### Worked example: maximum gap near the Fermi level and maximum shift of a host atom of point defects in crystals that contain cadmium

Here the maximum gap near the Fermi level and maximum shift of a host atom of 13 point defects in crystals that contain cadmium are shown. Each value was calculated in the unnamed plane-wave code, with PBE as the method.

| crystal | crystal structure | defect | max. gap near the Fermi level (eV) | max. shift of a host atom (Å) |
|---|---|---|---|---|
| ZnCdTe2 | R3m | Te interstitial, cell of 29 atoms | 0.6 | 1.39 |
| MgZn2CdTe4 | P-4m2 | Te vacancy (next to 2 Mg and 2 Zn), cell of 31 atoms | 1.3 | 1.19 |
| SrCdAg4O4 | C2 | Ag vacancy (site 2 of 2), cell of 29 atoms | 0.6 | 0.92 |
| Cd2SeS | Pm | S vacancy (site 4 of 4), cell of 31 atoms | 1.1 | 0.80 |
| Cd3Hg2Se2S3 | R3m | Hg-on-Se antisite (next to 4 Hg), cell of 40 atoms | 0.3 | 0.55 |
| Mg2ZnCdO4 | Cm | Zn vacancy, cell of 31 atoms | 1.2 | 0.52 |
| MgZn4CdO6 | Cm | Zn vacancy (site 1 of 4), cell of 35 atoms | 1.0 | 0.40 |
| Be3CdHgSe5 | Imm2 | Se-on-Hg antisite, cell of 50 atoms | 1.0 | 0.34 |
| CdCu2GeSe4 | I-42m | Ge-on-Cu antisite, cell of 32 atoms | 0.2 | 0.26 |
| CdTe | wurtzite | Cd vacancy, cell of 35 atoms | 0.7 | 0.24 |
| Zn3Cd3TeSe3S2 | P31m | Te-on-Cd antisite, cell of 36 atoms | 0.7 | 0.22 |
| CdPb5Te6 | C2/m | Te vacancy (next to 6 Pb), cell of 23 atoms | 0.4 | 0.15 |
| ZnCdTeSe | R3m | Te-on-Se antisite, cell of 28 atoms | 0.7 | 0.14 |

The smallest maximum gap near the Fermi level in this set, 0.2 eV, belongs to the Ge-on-Cu antisite in CdCu2GeSe4, and the largest maximum gap near the Fermi level, 1.3 eV, belongs to the Te vacancy in MgZn2CdTe4. No clear relation between maximum gap near the Fermi level and maximum shift of a host atom can be seen in this table. A mean maximum gap near the Fermi level of 1.2 eV is found for the 3 crystals that contain magnesium, and one of 0.6 eV for all the others.